The table lists lattice parameter c, lattice parameter b and mean nearest-neighbour distance for 10 crystals of space group Pbcn that contain oxygen. All values were calculated with r2SCAN in VASP.

```
crystal   c (Å)  b (Å)  mean nearest-neighbour distance (Å)
La2O3    6.2408  6.183                               2.3849
Y2O3     5.8789  5.764                               2.2353
In2O3    5.6216  5.527                               2.1463
PbO2     5.4880  5.956                               2.1402
SnO2     5.2482  5.753                               2.0381
HfO2     5.2067  5.720                               2.0297
WO2      4.7184  5.697                               2.0030
Ga2O3    5.1239  5.011                               1.9414
TiO2     4.9101  5.515                               1.8812
Al2O3    4.9353  4.796                               1.8572
```

On the whole, lattice parameter c follows mean nearest-neighbour distance: where the mean nearest-neighbour distance is larger, the lattice parameter c tends to be larger. The trend does not hold for WO2 and Al2O3. Although the mean nearest-neighbour distance of WO2 is larger (2.0030 Å versus 1.8572 Å), its lattice parameter c is smaller (4.7184 Å versus 4.9353 Å). The mean nearest-neighbour distance is largest for La2O3 and smallest for Al2O3, at 2.3849 Å and 1.8572 Å respectively.